Lattice parameter a and density across crystals of space group P6/mmm that contain oxygen

These are calculated values, not measured ones: lattice parameter a and density for 11 crystals of space group P6/mmm that contain oxygen, computed with PET-OMAD-S using UPET 0.3.1. Unlike the other columns, the mean atomic mass comes from the formula, not from the calculations.

| crystal | mean atomic mass (u) | a (Å) | density (g/cm³) |
|---|---|---|---|
| MoSeO6 | 33.9 | 7.1547 | 4.14 |
| NaMo3O9 | 35.0 | 7.3744 | 4.22 |
| MoO3 | 36.0 | 7.3815 | 4.01 |
| KAs4ClO6 | 39.2 | 5.2962 | 3.61 |
| NaSb3O9 | 40.9 | 7.4316 | 4.71 |
| KAs4BrO6 | 42.9 | 5.3081 | 3.90 |
| WSeO6 | 44.9 | 7.1806 | 5.45 |
| ReSeO6 | 45.1 | 7.2042 | 5.29 |
| KAs4IO6 | 46.8 | 5.3268 | 4.14 |
| NaW3O9 | 55.3 | 7.3978 | 6.60 |
| WO3 | 58.0 | 7.4017 | 6.40 |

KAs4ClO6 sits at the low end with a lattice parameter a of 5.2962 Å, and NaSb3O9 at the high end with 7.4316 Å. There is a tendency for the density to be higher where the lattice parameter a is larger. Compare MoO3 with WSeO6: at 7.3815 Å against 7.1806 Å, the lattice parameter a of MoO3 is larger, while its density of 4.01 g/cm³ is lower than the 5.45 g/cm³ of WSeO6. A further exception is NaSb3O9 compared with NaW3O9. Its lattice parameter a is larger (7.4316 Å vs. 7.3978 Å), while its density is lower (4.71 g/cm³ vs. 6.60 g/cm³). For KAs4ClO6 5.2962 Å, KAs4BrO6 5.3081 Å, KAs4IO6 5.3268 Å, where only one element moves down the group, the lattice parameter a goes up each time.